Band gap and formation energy calculated for crystals that contain gallium

The band gap and formation energy shown here were obtained from PBEsol calculations in Quantum ESPRESSO for 9 crystals that contain gallium. The column with the mean atomic mass was added from the formulas and was not an output of the calculations.

```
crystal             mean atomic mass (u)  band gap (eV)  formation energy (eV/atom)
YAl6GaN8 (Pm)                      27.04            2.8                     -1.3006
ScGa2N3 (Cm)                       37.74            2.2                     -0.9566
AlGa5As2P4 (Cm)                    54.11            1.3                     -0.3956
Al2Ga4SbAs5 (Cm)                   69.10            0.2                     -0.2961
AlGa2In2As5 (R3m)                  77.07            0.0                     -0.2624
Ga7Sb2As5 (R3m)                    79.01            0.0                     -0.2313
Ga2In3Sb2As3 (R3m)                 95.22            0.0                     -0.1372
GaIn3Bi3As (Pmm2)                 139.51            0.0                      0.0299
GaInBAs3 (Imm2)                    70.02            0.0                      0.0495
```

When the crystals were compared, those with a higher formation energy mostly had a smaller band gap. For the 4 crystals that contain indium, the mean formation energy came to -0.0800 eV/atom, compared with -0.6360 eV/atom for all the others. The highest formation energy in the table was found for GaInBAs3, at 0.0495 eV/atom, while the lowest formation energy was that of YAl6GaN8, at -1.3006 eV/atom.

It was expected that the PBEsol band gaps would be smaller than measured values, as is usually the case.